Comparing density and volume per atom across crystals that contain tungsten

Each row of the table is one of 11 crystals that contain tungsten. The columns hold density and volume per atom, and these were computed in VASP 6.6.1 with SOGGA.

```
crystal   structure  density (g/cm³)  volume per atom (Å³)
Ir3Ru3W2      P-6m2           18.555                 13.96
Pt3Ru3W2      P-6m2           18.303                 14.24
Ta3W          Fm-3m           17.754                 16.99
Pd5Pt3W4         C2           17.554                 14.60
WO2          rutile           10.921                 10.94
WO3       ReO3 type            6.995                 13.76
WO3          P6/mmm            6.406                 15.02
AlWSe3S        Amm2            6.383                 20.80
AlWSe2S2       Cmmm            6.035                 19.85
AlWSeS3        Amm2            5.594                 19.10
WS2O         P4/mmm            5.353                 20.47
```

Of all the crystals here, AlWSe3S has the largest volume per atom, with 20.80 Å³. The smallest volume per atom is found for WO2, with 10.94 Å³. Compare the columns for volume per atom and density. Where the volume per atom is larger, the density is mostly lower. Pt3Ru3W2 and WO2 go against this tendency. Pt3Ru3W2 has the larger volume per atom of the two (14.24 Å³ and 10.94 Å³), but its density of 18.303 g/cm³ is higher than that of WO2, which is 10.921 g/cm³. The larger volume per atom of Pt3Ru3W2 would, on its own, lower its density. Its mean atomic mass, however, is 157.0 u, while that of WO2 is 71.9 u. Density is mass divided by volume, so the heavier atoms make Pt3Ru3W2 the denser of the two. The same kind of exception appears for Ta3W and WO3 (ReO3 type). Although Ta3W has the larger volume per atom of the two (16.99 Å³ against 13.76 Å³), its density of 17.754 g/cm³ is higher than that of WO3 (ReO3 type), which is 6.995 g/cm³. Why is Ta3W denser than WO3 (ReO3 type) when its volume per atom is larger? Its atoms are heavier on average, with 181.7 u against 58.0 u. Density equals mean atomic mass divided by volume per atom, and here the mass wins. Averaged over the 4 crystals that contain sulfur, the volume per atom is 20.05 Å³. Averaged over all other crystals, it is 14.22 Å³. Although Ir3Ru3W2 and WO3 (ReO3 type) agree closely in volume per atom (13.96 Å³ against 13.76 Å³), they differ clearly in density. The values are 18.555 g/cm³ and 6.995 g/cm³.